I ran MACE-MPA-0+D3(BJ) calculations in MACE for 8 point defects in crystals that contain arsenic, and the table below gives the defect formation energy, maximum shift of a host atom and outward shift of the neighbours that came out of them.

| crystal | crystal structure | defect | defect formation energy (eV) | max. shift of a host atom (Å) | mean outward shift of neighbours (Å) |
|---|---|---|---|---|---|
| Al2InAs3 | P3m1 | Al vacancy (site 2 of 2), cell of 23 atoms | 2.48 | 2.1 | -0.6 |
| In2SbAs | P3m1 | Sb vacancy, +1% biaxial strain in the (0001) plane, cell of 35 atoms | 1.87 | 0.7 | -0.4 |
| Al3In2Sb3As2 | Cm | Al vacancy (site 1 of 3), cell of 29 atoms | 1.74 | 0.4 | -0.3 |
| BAs | wurtzite | B vacancy, cell of 35 atoms | 1.64 | 0.1 | -0.1 |
| Al5AsP4 | R3m | P-on-Al antisite (site 2 of 5), cell of 70 atoms | 1.96 | 0.1 | -0.1 |
| Al3Ga3SbAs5 | P3m1 | Ga-on-Al antisite (site 1 of 3), cell of 36 atoms | 0.23 | 0.0 | 0.0 |
| Al2GaAsP2 | P3m1 | As-on-Ga antisite, cell of 24 atoms | 1.64 | 0.1 | 0.0 |
| CoAs3 | Im-3 | As-on-Co antisite, cell of 32 atoms | 3.42 | 0.2 | 0.2 |

The maximum shift of a host atom tends to move opposite to the outward shift of the neighbours, in the sense that crystals whose outward shift of the neighbours is larger mostly have a smaller maximum shift of a host atom. The As-on-Co antisite in CoAs3 and the B vacancy in BAs go against the trend. With an outward shift of the neighbours of 0.2 Å, the As-on-Co antisite in CoAs3 lies above the B vacancy in BAs at -0.1 Å, while its maximum shift of a host atom is larger, at 0.2 Å against 0.1 Å. The largest maximum shift of a host atom belongs to the Al vacancy in Al2InAs3 and the smallest maximum shift of a host atom belongs to the Ga-on-Al antisite in Al3Ga3SbAs5, with values of 2.1 Å and 0.0 Å.

All defects here are neutral, with energies given for atoms exchanged with the pure elements.